For 8 crystals of three elements I computed the band gaps with PBE+D3(BJ). The calculations were carried out in VASP, and the table summarizes the results. The crystal structures were relaxed beforehand with LDA. The mean atomic mass follows from the formula and does not depend on the calculations.

```
crystal   structure  band gap (eV)  mean atomic mass (u)
Si2N2O       Cmc2_1           5.15                    20
KNO3           Pnma           2.90                    20
Na2SO4         Fddd           5.51                    20
MgZnO2        P-4m2           1.82                    30
LiAgS          Cmcm           1.52                    49
ZnSnO2        P-4m2           0.00                    54
GeSeS            Pc           1.42                    61
GaIn3Se4      I-42m           0.00                    91
```

Averaged over the 5 crystals that contain oxygen, the band gap is 3.08 eV. For the other crystals the mean is 0.98 eV. As a rule, though not without exception, a crystal with a higher mean atomic mass has a smaller band gap here. This does not hold for GeSeS and ZnSnO2. Although GeSeS has the higher mean atomic mass (61 u against 54 u), its band gap (1.42 eV) is larger than that of ZnSnO2 (0.00 eV).